Here I have collected minimum direct gap and ionisation energy for 10 films that contain oxygen. All values were calculated with PBE0@PBE, using GPAW. Structural relaxation was done beforehand with PBEsol.

\begin{tabular}{lrrrr}
\hline
crystal & crystal structure & film & minimum direct gap (eV) & ionisation energy (eV) \\
\hline
LiInO2(11-20) & R-3m & 4.8 Å & 3.583 & 6.719 \\
TaNO(001) & C2/m & 19.2 Å & 3.758 & 7.181 \\
SrCaO4(100) & I422 & 12.1 Å & 4.741 & 5.441 \\
MgTa2O6(001) & P4\_2/mnm & 9.2 Å & 5.316 & 9.245 \\
Ga2O3(0001) & R-3c & 9.0 Å & 5.463 & 8.632 \\
BaSeO3(010) & P2\_1/m & 8.5 Å & 5.804 & 7.361 \\
LiAlO2(001) & P4\_12\_12 & 4.7 Å & 5.873 & 7.748 \\
LiNbO3(11-20) & R3c & 5.1 Å & 6.219 & 7.894 \\
ZrHfO4(010) & Pc & 10.5 Å & 6.561 & 8.823 \\
CO2(0001) & P3\_121 & 7.7 Å & 8.594 & 11.032 \\
\hline
\end{tabular}

The largest minimum direct gap in the table belongs to CO2(0001) (8.594 eV), the smallest to LiInO2(11-20) (3.583 eV). In most pairs of crystals, the one with the higher ionisation energy also has the larger minimum direct gap. Compare MgTa2O6(001) and LiAlO2(001): ionisation energy 9.245 eV and 7.748 eV, minimum direct gap 5.316 eV and 5.873 eV. Here the crystal with the higher ionisation energy has the smaller minimum direct gap, against the trend.